# Calculated ionisation energy, electron affinity and band gap for films with (11-20) faces

Each row is one of 7 films with (11-20) faces, with its calculated ionisation energy, electron affinity and band gap. The method was WC, and the program was SIESTA 5.4.2. Before these calculations, each structure was relaxed with r2SCAN.

```
crystal          crystal structure    film  ionisation energy (eV)  electron affinity (eV)  band gap (eV)
TiSiC2(11-20)                 P3m1   6.5 Å                   3.931                   3.169           0.76
In5As4P(11-20)                 R3m   6.4 Å                   4.971                   4.429           0.54
Al3AsPN(11-20)                P3m1   7.3 Å                   5.174                   3.858           1.32
MgHgTe2(11-20)                 R3m   6.9 Å                   5.287                   3.731           1.56
AlGa2As3(11-20)               P3m1   4.0 Å                   5.313                   3.532           1.78
ZnIn4P4S(11-20)                R3m   4.1 Å                   5.419                   3.594           1.82
YAlO3(11-20)                  R-3c  10.5 Å                   6.466                   2.320           4.15
```

The highest ionisation energy belongs to YAlO3(11-20) (6.466 eV), and the lowest ionisation energy to TiSiC2(11-20) (3.931 eV). Band gap and ionisation energy go together, as a rule. A larger band gap mostly comes with a higher ionisation energy. One exception is TiSiC2(11-20). Its band gap is larger than that of In5As4P(11-20), 0.76 eV against 0.54 eV. Yet its ionisation energy is lower, 3.931 eV against 4.971 eV. The mean ionisation energy is 5.651 eV for the 3 crystals that contain aluminium, and 4.902 eV for the rest.